Single layers: mean nearest-neighbour distance and in-plane Young's modulus

The table below lists the mean nearest-neighbour distance and in-plane Young's modulus of 9 single layers, all calculated with CHGNet 0.3.0 in the chgnet package.

```
crystal    mean nearest-neighbour distance (Å)  in-plane Young's modulus (N/m)
LiBr                                    2.5380                               7
Ga6Te5Se                                2.5713                               7
Bi2Te3                                  3.0801                               7
ZrSnP2Cl2                               2.5061                              13
PbTe                                    3.1751                              14
ZrSe2                                   2.7097                              23
MoTe2                                   2.7193                              49
WSe2                                    2.5499                              71
MoSe2                                   2.5452                              82
```

Ga6Te5Se and WSe2 are almost twins in mean nearest-neighbour distance (2.5713 Å and 2.5499 Å) but not in in-plane Young's modulus, where they reach 7 N/m and 71 N/m. We looked for a connection between the mean nearest-neighbour distance and the in-plane Young's modulus in these data, but there is no clear one. If we split the table, the 4 crystals that contain selenium come to a mean in-plane Young's modulus of 46 N/m, against 18 N/m for all others.